# A table of shear modulus, density and bulk modulus for crystals of space group Pm that contain germanium

The table lists the shear modulus, density and bulk modulus of 7 crystals of space group Pm that contain germanium, calculated with PET-OMat-S in UPET 0.3.1.

| crystal | shear modulus (GPa) | density (g/cm³) | bulk modulus (GPa) |
|---|---|---|---|
| Si3Ge8C | 48.4 | 4.6 | 72.26 |
| Co2Ag2Si3Ge | 39.8 | 6.9 | 110.48 |
| Ni3PdSiGe3 | 51.0 | 7.8 | 133.84 |
| Co3PtGe4 | 64.1 | 9.7 | 150.17 |
| Ni4Pt4Si5Ge3 | 60.0 | 9.9 | 152.83 |
| Pt8Si3Ge | 38.7 | 15.6 | 171.68 |
| Ni2Pt6Si3Ge | 31.6 | 13.7 | 173.07 |

Crystals with a higher density tend to have a higher bulk modulus as well. Pt8Si3Ge is an exception: its density is higher than that of Ni2Pt6Si3Ge (15.6 g/cm³ against 13.7 g/cm³), yet its bulk modulus is lower (171.68 GPa against 173.07 GPa). Averaged over the 4 crystals that contain platinum, the bulk modulus is 161.94 GPa, against 105.53 GPa for the rest. No crystal in the table exceeds Ni2Pt6Si3Ge in bulk modulus, at 173.07 GPa, and none falls below Si3Ge8C, at 72.26 GPa.